This table holds the calculated maximum atomic spin moment and gap between filled and empty levels of 10 point defects in crystals that contain chlorine. The calculations were done in Quantum ESPRESSO at the PBEsol level.

```
crystal      crystal structure                                                                 defect  max. spin moment of an atom (μB)  gap between filled and empty levels (eV)
CoCl2                        –                                                        14.3% Li, sheet                              2.53                                      0.00
SrCl2                 fluorite                                                                 25% Se                              0.60                                      0.00
Cs2TiCl6                 Fm-3m                                              S-doped, cell of 36 atoms                              0.44                                      0.00
Cs2LiInCl6               Fm-3m                                                                16.7% O                              0.66                                      0.00
KCl                  rock salt                                              O-doped, cell of 32 atoms                              0.95                                      0.00
CrH12IN4Cl2               C2/m                                              S-doped, cell of 40 atoms                              2.45                                      0.08
LiCl                      R-3m                          3.7% S, +1% biaxial strain in the (111) plane                              0.53                                      0.15
Cs2BrCl                 P4/mmm  Cl vacancy, +1.2% biaxial strain in the (001) plane, cell of 31 atoms                              0.02                                      0.29
BaCl2                     Pnma                             Cl vacancy (3-fold site), cell of 23 atoms                              0.03                                      0.49
LaB2ClO4                   P-1                                             Ge-doped, cell of 32 atoms                              0.13                                      0.55
```

The gap between filled and empty levels and the maximum atomic spin moment tend to move in opposite directions: where the gap between filled and empty levels is larger, the maximum atomic spin moment is usually smaller. This does not hold for S-doped CrH12IN4Cl2 and SrCl2 with 25% Se. The gap between filled and empty levels of S-doped CrH12IN4Cl2 is larger (0.08 eV against 0.00 eV), but its maximum atomic spin moment of 2.45 μB is larger than the 0.60 μB of SrCl2 with 25% Se. Compare Ge-doped LaB2ClO4 with the Cl vacancy in Cs2BrCl as well: with 0.55 eV against 0.29 eV, Ge-doped LaB2ClO4 has the larger gap between filled and empty levels, but with 0.13 μB against 0.02 μB, its maximum atomic spin moment is larger.